The data set covers 6 point defects in crystals that contain bismuth. Their density of states near the Fermi level and distance to the site's neighbours are computed values, from PBEsol calculations run in VASP.

```
crystal	crystal structure	defect	DOS within 0.4 eV of the Fermi level (states/eV per atom)	mean distance to neighbours (Å)
BiSbTe3	C2/m	16.7% P	0.432	2.789
K2AgBiSb2	P-4m2	Ge-doped, cell of 24 atoms	0.223	2.723
La3Pt3Bi4	I-43d	16.7% Hf	0.715	3.262
CsBi2	cubic Laves	Ge-doped, cell of 24 atoms	0.474	3.251
CuBiTeO	P4/nmm	12.5% N	0.167	2.273
CuBi2	I4/mcm	Ni-doped, cell of 24 atoms	0.483	2.901
```

As a rule, though not without exception, a higher density of states near the Fermi level is accompanied by a larger distance to the site's neighbours in this set. The trend does not hold for Ni-doped CuBi2 and Ge-doped CsBi2. Although Ni-doped CuBi2 has the higher density of states near the Fermi level of the two (0.483 states/eV per atom versus 0.474 states/eV per atom), its distance to the site's neighbours of 2.901 Å is smaller than that of Ge-doped CsBi2 (3.251 Å). The values of distance to the site's neighbours span from 2.273 Å (CuBiTeO with 12.5% N) up to 3.262 Å (La3Pt3Bi4 with 16.7% Hf).